The following table summarises band gaps for 18 crystals that contain oxygen. The values were computed in VASP 6.6.1 at the PBE+U level. The crystal structures had been relaxed beforehand with PBE. Unlike the other values, the mean atomic mass was not calculated but taken from the formula.

```
crystal     structure  mean atomic mass (u)  band gap (eV)
GaCuO2           P3m1                 41.32           0.00
AlCuO2           P3m1                 30.63           0.00
VO2          P4_2/mnm                 27.65           0.00
IrSO             Cmmm                 80.09           0.00
NbSn2O6         P-3m1                 47.37           0.00
NbIr2RuO8        Cmm2                 58.87           0.00
TiVO4           I-4m2                 27.13           0.00
SrAl2PbO6        Imm2                 44.48           0.25
ZrHf2VO8         Pmm2                 52.26           0.42
W3MoO12            P4                 52.47           0.70
Ta3VO10          Pmm2                 53.84           1.18
SrAl2SnO6        Imm2                 35.63           1.28
Na3AgO2          R-3c                 34.81           1.81
Rb3KNiHgO4       Amm2                 61.88           2.24
MgZnO2         Pmn2_1                 30.42           2.25
GdVO4        I4_1/amd                 45.36           3.13
ZrHf2TiO8          P2                 52.01           3.26
Ba2ZrSi2O8       P4bm                 42.31           4.47
```

For the crystals listed, the band gap shows no clear dependence on the mean atomic mass.